Calculated Fermi velocity and density of states near the Fermi level for crystals of space group P4_2/mmc

Here are 9 crystals of space group P4_2/mmc with their Fermi velocity and density of states near the Fermi level. The values were calculated with PBE, using FLEUR. The structures were not relaxed with the same method. That step had been done with PBEsol beforehand. The mean atomic mass column did not need any calculation, since it comes straight from the chemical formula.

| crystal | mean atomic mass (u) | mean Fermi velocity (×10⁵ m/s) | DOS within 0.2 eV of the Fermi level (states/eV per atom) |
|---|---|---|---|
| GeH | 36.82 | 11.31 | 0.28 |
| MoH | 48.48 | 5.05 | 0.54 |
| SnS | 75.38 | 4.97 | 0.49 |
| LiO | 11.47 | 4.34 | 0.38 |
| PbS | 119.63 | 3.63 | 0.62 |
| MnO | 35.47 | 2.65 | 0.50 |
| TiH | 24.44 | 2.53 | 0.56 |
| CoO | 37.47 | 1.69 | 1.06 |
| FeO | 35.92 | 1.66 | 0.89 |

As a rough guide, the crystals whose Fermi velocity is higher are mostly the ones whose density of states near the Fermi level is lower. The tendency does not hold for MoH and LiO. Although MoH has a higher Fermi velocity (5.05 ×10⁵ m/s against 4.34 ×10⁵ m/s), its density of states near the Fermi level (0.54 states/eV per atom) is higher than that of LiO (0.38 states/eV per atom).